The table below lists the band gap, mean nearest-neighbour distance and surface energy of 8 films that contain tin, all calculated with optB88-vdW in SIESTA.

```
crystal       crystal structure    film  band gap (eV)  mean nearest-neighbour distance (Å)  surface energy (J/m²)
SnSb(100)                 I-4m2  12.1 Å            0.0                                 3.08                    0.4
Ni3Sn4(110)                C2/m   7.6 Å            0.0                                 2.57                    1.2
CdSnP2(110)               I-42d   4.2 Å            1.3                                 2.51                    0.6
Ag3Sn(001)                 Pmmn  15.8 Å            0.0                                 2.95                    0.8
Mg2Sn(111)         antifluorite   7.8 Å            0.4                                 2.89                    0.6
ZrSnS4(110)                Imma   5.1 Å            0.8                                 2.45                    0.5
CdSnO3(100)                C2/m  17.4 Å            0.6                                 2.11                    0.8
Cd2SnO4(010)               Pbam  10.1 Å            0.6                                 2.15                    1.2
```

The band gap and the mean nearest-neighbour distance broadly run against each other here: where the first is larger, the second is usually smaller. The trend breaks for CdSnP2(110) relative to CdSnO3(100), where a larger band gap (1.3 eV rather than 0.6 eV) comes with a mean nearest-neighbour distance that is larger, namely 2.51 Å rather than 2.11 Å. Splitting the table, the 3 crystals that contain cadmium come to a mean band gap of 0.8 eV, and the others to 0.2 eV.